Crystals that contain zirconium: calculated density and Fermi velocity

For 12 crystals that contain zirconium, density and Fermi velocity were computed using optB88-vdW in VASP, and the results are collected below.

```
crystal,structure,density (g/cm³),mean Fermi velocity (×10⁵ m/s)
ZrAl3,Cu3Au type,4.1,6.955
LuYZrTa,Pmm2,9.2,2.525
ZrC,rock salt,6.5,5.578
ZrMo,CsCl type,8.4,4.468
ZrTe,WC type,7.4,2.645
Zr3Cu,Cu3Au type,7.0,2.940
ZrSi,Cmmm,5.4,4.414
ZrSe2,fluorite,5.8,2.549
ZrRu,CsCl type,9.2,6.502
Zr2Ag,I4/mmm,7.6,4.053
ZrRh,CsCl type,9.0,5.449
ZrAlNi2,Heusler,6.8,3.404
```

Within this set, the density cannot be read off from the Fermi velocity. Compare LuYZrTa and ZrSe2. Their Fermi velocities almost match (2.525 ×10⁵ m/s, 2.549 ×10⁵ m/s), while their densities differ clearly (9.2 g/cm³, 5.8 g/cm³).